## Results for crystals that contain copper: formation energy and mean nearest-neighbour distance

The values of formation energy and mean nearest-neighbour distance shown here for 6 crystals that contain copper were obtained from calculations with r2SCAN, run in VASP.

```
crystal     structure  formation energy (eV/atom)  mean nearest-neighbour distance (Å)
CuAg5Sn2         Pmm2                        0.06                               2.8898
CuAu3Sn2         Immm                       -0.06                               2.7513
InCuPdBi         P3m1                       -0.17                               2.6917
CaCuPt4          Cmmm                       -0.54                               2.6758
NaCaYCu2S4      P-42m                       -1.21                               2.5392
La2YCu3O6        C2/m                       -2.57                               1.9531
```

If the crystals are listed by formation energy, their mean nearest-neighbour distances come out in the same order as well. Among these crystals, CuAg5Sn2 has the highest formation energy, 0.06 eV/atom, and La2YCu3O6 has the lowest, -2.57 eV/atom.